Computed volume per atom, density and formation energy for crystals that contain copper

The table that follows reports the volume per atom, density and formation energy of 14 crystals that contain copper, each calculated with PBE in VASP.

<table>
<tr><th>crystal</th><th>structure</th><th>volume per atom (Å³)</th><th>density (g/cm³)</th><th>formation energy (eV/atom)</th></tr>
<tr><td>MnCuO2</td><td>P4/mmm</td><td>10.528</td><td>5.9</td><td>-0.96</td></tr>
<tr><td>CuO2</td><td>Fd-3m</td><td>11.813</td><td>4.5</td><td>-0.05</td></tr>
<tr><td>NiCu2O4</td><td>Imma</td><td>10.168</td><td>5.8</td><td>-0.64</td></tr>
<tr><td>KNa3Cu4Mo4N8</td><td>I-4m2</td><td>15.487</td><td>4.6</td><td>0.09</td></tr>
<tr><td>Cu6SeS5</td><td>P3m1</td><td>17.745</td><td>4.8</td><td>-0.19</td></tr>
<tr><td>CoCu5Sn6</td><td>R-3</td><td>18.891</td><td>8.0</td><td>-0.03</td></tr>
<tr><td>Ni3CuBi2</td><td>P-6m2</td><td>16.506</td><td>11.0</td><td>0.27</td></tr>
<tr><td>GaCu3Ag3Sb</td><td>R3m</td><td>16.770</td><td>8.7</td><td>0.12</td></tr>
<tr><td>Sc2CuGeN4</td><td>P-6m2</td><td>12.535</td><td>4.7</td><td>-0.48</td></tr>
<tr><td>AlNiCu</td><td>I4mm</td><td>12.184</td><td>6.8</td><td>-0.35</td></tr>
<tr><td>Cu3AuSO</td><td>R3m</td><td>17.581</td><td>6.9</td><td>-0.22</td></tr>
<tr><td>LuAl6Cu6</td><td>Immm</td><td>14.525</td><td>6.3</td><td>-0.34</td></tr>
<tr><td>Al5Cu4Pt</td><td>C2/m</td><td>14.540</td><td>6.7</td><td>-0.39</td></tr>
<tr><td>Zn2CuO3</td><td>P6_3mc</td><td>12.203</td><td>5.5</td><td>-1.07</td></tr>
</table>

Among these crystals, CoCu5Sn6 has the largest volume per atom at 18.891 Å³, while NiCu2O4 has the smallest at 10.168 Å³. In general, the volume per atom is larger where the formation energy is higher, although the trend is not strict. The trend does not hold for CuO2 and Al5Cu4Pt. Although the formation energy of CuO2, -0.05 eV/atom, is higher than that of Al5Cu4Pt, -0.39 eV/atom, its volume per atom is smaller, at 11.813 Å³ against 14.540 Å³. KNa3Cu4Mo4N8 and Cu6SeS5 likewise do not follow the pattern: with a formation energy of 0.09 eV/atom, KNa3Cu4Mo4N8 lies above Cu6SeS5 at -0.19 eV/atom, but the volume per atom of KNa3Cu4Mo4N8, 15.487 Å³, is smaller than the 17.745 Å³ found for Cu6SeS5. The mean volume per atom is 12.459 Å³ among the 5 crystals that contain oxygen and 15.465 Å³ among the rest.